I ran r2SCAN calculations in VASP 6.6.1 on 10 crystals of space group P-4m2, and the table below collects their formation energy, effective electron mass and band gap.

| crystal | formation energy (eV/atom) | electron mass (mₑ) | band gap (eV) |
|---|---|---|---|
| Ga3BP2N2 | -0.397 | 0.18 | 0.53 |
| TiSnS4 | -0.966 | 0.53 | 0.64 |
| Zr3HfSe8 | -1.268 | 0.56 | 0.72 |
| PtSnS4 | -0.497 | 0.59 | 1.59 |
| LiInSe2 | -1.054 | 0.19 | 1.71 |
| BaLiCuO2 | -1.838 | 0.49 | 2.38 |
| Hf3SnO8 | -3.338 | 0.47 | 3.28 |
| Zr2Hf4SiGeO16 | -3.331 | 0.56 | 4.42 |
| Zr3HfO8 | -3.801 | 0.90 | 4.67 |
| Si3GeO8 | -2.683 | 0.59 | 5.52 |

The band gap and the formation energy tend to move in opposite directions in this table. I note an exception in Si3GeO8 and Hf3SnO8. The band gap is 5.52 eV for Si3GeO8 and 3.28 eV for Hf3SnO8, and the formation energy is -2.683 eV/atom and -3.338 eV/atom, so the formation energy of Si3GeO8 is higher. The 5 crystals that contain oxygen have a mean band gap of 4.05 eV. The others average 1.04 eV. I find the largest band gap for Si3GeO8 (5.52 eV) and the smallest for Ga3BP2N2 (0.53 eV).